## Results for crystals of space group P4/nmm: density, mean nearest-neighbour distance and minimum direct gap

Using VASP with HSE06, I obtained the density, mean nearest-neighbour distance and minimum direct gap of 12 crystals of space group P4/nmm, listed in the table below. Unlike the other columns, the mean atomic mass was not calculated but obtained from the formula.

```
crystal      density (g/cm³)  mean atomic mass (u)  mean nearest-neighbour distance (Å)  minimum direct gap (eV)
Na2InH4ClO4            2.718                 22.02                               1.4106                     5.20
Na2InH4BrO4            3.074                 25.73                               1.4265                     4.78
ScGaN2                 5.657                 35.67                               2.0564                     1.50
RbLiS                  2.918                 41.49                               2.7980                     3.91
ZrSO                   5.685                 46.43                               2.3669                     1.62
ScInN2                 6.522                 46.95                               2.2424                     1.69
RbKS                   2.545                 52.21                               3.1772                     3.11
WO3                    6.929                 57.96                               1.8160                     1.73
SrZnAsF                5.274                 61.73                               2.5314                     1.54
CsRbS                  3.428                 83.48                               3.2503                     2.83
BaHfN2                 8.056                 85.96                               2.2237                     2.33
HfPbN2                10.771                103.43                               2.1124                     1.28
```

The smallest minimum direct gap in this set is that of HfPbN2 (1.28 eV), and the largest is that of Na2InH4ClO4 (5.20 eV). There is a general tendency for the minimum direct gap to be smaller when the density is higher. This does not hold for BaHfN2 and ScGaN2. Although the density of BaHfN2 is higher (8.056 g/cm³ compared with 5.657 g/cm³), its minimum direct gap of 2.33 eV is larger than the 1.50 eV of ScGaN2. The 3 crystals that contain indium have a mean minimum direct gap of 3.89 eV, compared with 2.21 eV for the others.